For this table we calculated the band gaps of 8 crystals that contain lead, using r2SCAN+rVV10 as implemented in the unnamed code. Structure relaxation was done in an earlier step, using r2SCAN. Unlike the other columns, the mean atomic mass is worked out from the formula alone.

\begin{tabular}{lrr}
\hline
crystal & mean atomic mass (u) & band gap (eV) \\
\hline
PbTiO3 (P2\_1/m) & 61 & 3.4 \\
Si4Ge4PbC (Imm2) & 62 & 0.0 \\
SiGe2Pb (P3m1) & 95 & 0.0 \\
InFe2Pb (Imm2) & 108 & 0.0 \\
FePb (P6/mmm) & 132 & 0.0 \\
MgSn2Pb3Te6 (C2/m) & 137 & 0.8 \\
GePb4Te5 (R-3m) & 154 & 0.9 \\
TlPbI3 (Cmcm) & 158 & 2.5 \\
\hline
\end{tabular}

The band gap does not follow the mean atomic mass in any obvious pattern within this set.